Using r2SCAN as implemented in VASP, we computed the maximum atomic spin moments of 10 crystals of space group C2, and the table shows them side by side. These calculations start from structures that had already been relaxed with PBE+U. Mean atomic masses are fixed by the formula alone and are not outputs of the calculations.

| crystal | mean atomic mass (u) | max. spin moment of an atom (μB) |
|---|---|---|
| CrCuP2O7 | 26 | 3.1 |
| ZnFeS3O8 | 27 | 3.7 |
| Na2Co2O3F2 | 28 | 2.8 |
| V4Co2O9F3 | 29 | 2.6 |
| SrAlNiO4 | 34 | 1.8 |
| RbCoGe3O8 | 38 | 3.0 |
| Ba3Ti4Cr2O15 | 39 | 2.0 |
| CdFeTe3O8 | 52 | 3.6 |
| FeAg5Ge2O8 | 54 | 4.0 |
| La8Cr2Ni2O17 | 55 | 2.9 |

Across the table, maximum atomic spin moments run from 1.8 μB for SrAlNiO4 to 4.0 μB for FeAg5Ge2O8. There is no obvious trend linking mean atomic mass to maximum atomic spin moment among these crystals. FeAg5Ge2O8 and La8Cr2Ni2O17 have nearly the same mean atomic mass, 54 u and 55 u, yet their maximum atomic spin moments differ clearly: 4.0 μB against 2.9 μB. Averaged over the 3 crystals that contain iron, the maximum atomic spin moment comes to 3.8 μB. For the others it is 2.6 μB.